# Computed distance to the site's neighbours and change in volume per atom of point defects in crystals that contain zinc

The following distance to the site's neighbours and change in volume per atom of 11 point defects in crystals that contain zinc were calculated with UPET at the PET-OMat-S level.

| crystal | crystal structure | defect | mean distance to neighbours (Å) | change in volume (%) |
|---|---|---|---|---|
| ZnSiN2 | R3m | C-doped, −1.2% biaxial strain in the (0001) plane, cell of 28 atoms | 1.7372 | 0.51 |
| InGaZnO4 | R3m | B-doped, cell of 28 atoms | 1.7811 | −3.02 |
| ZnO | Imm2 | 12.5% N, −4.5% biaxial strain in the (110) plane | 1.9323 | −0.08 |
| ZnCdW2O8 | P2 | Nb-doped, cell of 24 atoms | 2.0427 | 0.79 |
| MgZnO2 | P-4m2 | 25% In, +2% biaxial strain in the (001) plane | 2.1385 | 4.89 |
| Zn3HgS4 | Pm | P-doped, +2% biaxial strain in the (010) plane, cell of 32 atoms | 2.3191 | 0.31 |
| Zn3Cd2Se2S3 | R3m | P-doped, cell of 30 atoms | 2.3435 | 0.74 |
| Zn5SeS4 | R3m | 25% P | 2.3936 | 0.51 |
| ZnS | R3m | 16.7% Ga | 2.4962 | 3.62 |
| Zn2NiPd | Pmmm | Fe-doped, cell of 32 atoms | 2.6746 | −0.70 |
| Zn2AuPtGe2 | R3m | Al-doped, cell of 24 atoms | 2.8431 | −0.50 |

Knowing the change in volume per atom of a crystal here says little about its distance to the site's neighbours. The 4 crystals that contain oxygen have a mean distance to the site's neighbours of 1.9736 Å, the others one of 2.4010 Å.